## Table of volume per atom, band gap and density for crystals with the cubic perovskite structure

This data set holds 7 crystals with the cubic perovskite structure with their volume per atom, band gap and density, all calculated with optPBE-vdW using VASP 6.6.1.

| crystal | volume per atom (Å³) | band gap (eV) | density (g/cm³) |
|---|---|---|---|
| SrSiO3 | 10.146 | 2.5 | 5.4 |
| SiPbO3 | 10.586 | 1.3 | 8.9 |
| BaSiO3 | 11.237 | 1.2 | 6.3 |
| LiTaO3 | 12.487 | 2.4 | 6.3 |
| KTaO3 | 13.115 | 2.1 | 6.8 |
| BaSnO3 | 14.648 | 0.4 | 6.9 |
| BaZrO3 | 15.183 | 3.2 | 6.0 |

The largest volume per atom in the table belonged to BaZrO3 (15.183 Å³), the smallest to SrSiO3 (10.146 Å³). The density and the volume per atom showed no clear relation in this table. The density of each crystal equals its mean atomic mass divided by its volume per atom. Masses were taken in u and volumes in Å³, and the factor 1.6605 converted the result to g/cm³. Averaged over the 3 crystals that contain silicon, the volume per atom was 10.656 Å³. For the remaining crystals the mean was 13.858 Å³.